# Calculated band gaps of crystals of space group Cm

For 9 crystals of space group Cm, the table gives the band gaps as calculated with rSCAN in GPAW 26.7.0. The geometries come from an earlier relaxation with PBE. The mean atomic mass comes from the formula alone, not from the calculations.

```
crystal      band gap (eV)  mean atomic mass (u)
Si4GeC               0.000                    33
Ti3Mo3Si5            0.000                    52
Al5Ga3SbP7           0.753                    43
ZnCd3Te2Se2          0.834                   102
Ge2TeS               0.841                    76
CuAg2TeS3I           1.001                    79
MgZn2O3              1.888                    34
Al5InP6              2.129                    36
TaNbO5               3.254                    51
```

No clear connection between the mean atomic mass and the band gap can be seen here.